### Calculated mean nearest-neighbour distance and density of crystals that contain germanium

For 7 crystals that contain germanium, the mean nearest-neighbour distance and density given below were calculated with r2SCAN+rVV10, using VASP 6.6.1. The mean atomic mass is not a result of the calculations. It follows from the chemical formula.

| crystal | structure | mean nearest-neighbour distance (Å) | mean atomic mass (u) | density (g/cm³) |
|---|---|---|---|---|
| HfGeTe4 | Cmc2_1 | 2.73 | 126.9 | 7.1 |
| TaGe | zinc blende | 2.52 | 126.8 | 8.6 |
| GeTe | P3m1 | 2.75 | 100.1 | 5.4 |
| GePb | P3m1 | 2.80 | 139.9 | 8.5 |
| Ge3Bi2Te6 | R3m | 2.94 | 127.4 | 6.9 |
| Si2GeC | P-4m2 | 2.07 | 35.2 | 3.9 |
| HfTiGe | P4/nmm | 2.65 | 99.7 | 9.1 |

The largest and smallest values of the mean nearest-neighbour distance are those of Ge3Bi2Te6 (2.94 Å) and Si2GeC (2.07 Å). The table shows a tendency for the mean nearest-neighbour distance to rise with the mean atomic mass. HfGeTe4 and GeTe are one exception. HfGeTe4 has the higher mean atomic mass of the two, 126.9 u compared with 100.1 u, while its mean nearest-neighbour distance, 2.73 Å, is smaller than that of GeTe, 2.75 Å.